Here are 9 crystals that contain copper with their volume per atom and formation energy. Every value was computed with PBEsol, and the runs were done in the unnamed code.

```
crystal,structure,volume per atom (Å³),formation energy (eV/atom)
Sc2CuO4,I4/mmm,10.44,-2.607
LaCuO3,R-3c,11.27,-2.087
Lu2CuO4,I4/mmm,11.58,-2.690
Cu2O,P4_32_12,12.44,-0.231
Cu2O,Cmcm,12.78,-0.286
Al6NiCuPt2,P3m1,15.02,-0.716
CuP2,P2_1/c,15.60,-0.159
Cu3Ag3Sn2,P2_1/m,16.14,0.006
CuAg6Pd5Sn4,Fmm2,16.63,-0.235
```

There is a general tendency for a higher formation energy to come with a larger volume per atom, with some exceptions. An exception to this trend shows up with Al6NiCuPt2 and Cu2O (P4_32_12). Although Al6NiCuPt2 has the larger volume per atom of the two (15.02 Å³ against 12.44 Å³), its formation energy is lower, at -0.716 eV/atom against -0.231 eV/atom. Averaged over the 5 crystals that contain oxygen, the volume per atom is 11.70 Å³. For the others it is 15.85 Å³.